## Notes on maximum atomic spin moment and gap between filled and empty levels in point defects in crystals that contain boron

Table of maximum atomic spin moment and gap between filled and empty levels, calculated with r2SCAN in VASP, covering 14 point defects in crystals that contain boron. Geometries: taken from a prior relaxation with PBE.

```
crystal      crystal structure                                      defect  max. spin moment of an atom (μB)  gap between filled and empty levels (eV)
Ca3BN3                  P4/mmm   N vacancy (5-fold site), cell of 27 atoms                              0.09                                     0.000
AlBN2                    P-4m2                  Zn-doped, cell of 32 atoms                              0.13                                     0.000
BPO4                       I-4                  Sn-doped, cell of 30 atoms                              0.15                                     0.019
Al3B3AsP5                 Pmm2   P vacancy (site 2 of 3), cell of 23 atoms                              0.17                                     0.000
B2SbAs                   P-4m2                Sb vacancy, cell of 31 atoms                              0.20                                     0.000
GaIn2B3P3N3               P31m            P interstitial, cell of 37 atoms                              0.20                                     0.000
AlBSbAs                    R3m            H interstitial, cell of 29 atoms                              0.27                                     0.377
Sr2MgB2O6                 C2/m                                      25% Ge                              0.29                                     0.942
B5AsP2N2                    Cm                As vacancy, cell of 39 atoms                              0.29                                     0.341
AlB5N6                    P31m   B vacancy (site 2 of 2), cell of 35 atoms                              0.52                                     0.911
Al5BN6                      R3  Al vacancy (site 2 of 3), cell of 47 atoms                              0.54                                     0.909
Mg2B2O5                    P-1                                       10% N                              0.60                                     1.728
GaBO3                     R-3c                                     16.7% N                              0.61                                     1.664
YFe3B4O12                  R32                                     8.33% N                              4.20                                     0.582
```

- Mean gap between filled and empty levels: 0.987 eV for the 5 crystals that contain oxygen, 0.282 eV for the rest.
- Most crystals with a larger maximum atomic spin moment have a larger gap between filled and empty levels too, but the trend is not strict.
- YFe3B4O12 with 8.33% N goes against this: its maximum atomic spin moment is larger than that of Sr2MgB2O6 with 25% Ge (4.20 μB against 0.29 μB), yet its gap between filled and empty levels of 0.582 eV is smaller than the 0.942 eV of Sr2MgB2O6 with 25% Ge.
- The same happens with the Sb vacancy in B2SbAs against Sn-doped BPO4. The Sb vacancy in B2SbAs shows the larger maximum atomic spin moment, 0.20 μB to 0.15 μB, while its gap between filled and empty levels of 0.000 eV is smaller than the 0.019 eV of Sn-doped BPO4.